# Mean nearest-neighbour distance and surface energy for a set of films with (010) faces

The values in the table come from SevenNet-0 calculations in SevenNet and give the mean nearest-neighbour distance and surface energy of 15 films with (010) faces.

```
crystal          crystal structure    film  mean nearest-neighbour distance (Å)  surface energy (J/m²)
CoB4(010)                     Pnnm   5.3 Å                                 1.73                   3.29
SnSiO4(010)               P2_12_12   9.8 Å                                 1.77                   0.71
NaLiAl2O4(010)                C2/m   4.3 Å                                 1.91                   1.71
ScTaO4(010)                   C2/c   5.4 Å                                 1.92                   0.91
Al2Ga2AsN3(010)                 Cm   6.8 Å                                 1.94                   0.37
GaInN2(010)                 Pmc2_1  11.7 Å                                 2.00                   1.21
YScN2(010)                    C2/m   5.0 Å                                 2.18                   2.37
GaCuSeS(010)                    Cc   3.8 Å                                 2.26                   0.28
FeSiGe(010)                   Ima2  11.4 Å                                 2.35                   0.93
MgMnS2(010)                     Cm   7.3 Å                                 2.39                   0.31
Fe3CoNi2(010)                 C2/m   7.2 Å                                 2.47                   1.98
AlPd2(010)                    Pnma   4.1 Å                                 2.50                   1.48
TiSi2(010)                    Fddd   6.2 Å                                 2.53                   1.50
Zr2SiGe(010)                Pmn2_1  14.0 Å                                 2.67                   1.84
NbMo(010)                     Cmmm   6.9 Å                                 2.73                   2.58
```

Across the table, the mean nearest-neighbour distance gives no clear indication of the surface energy.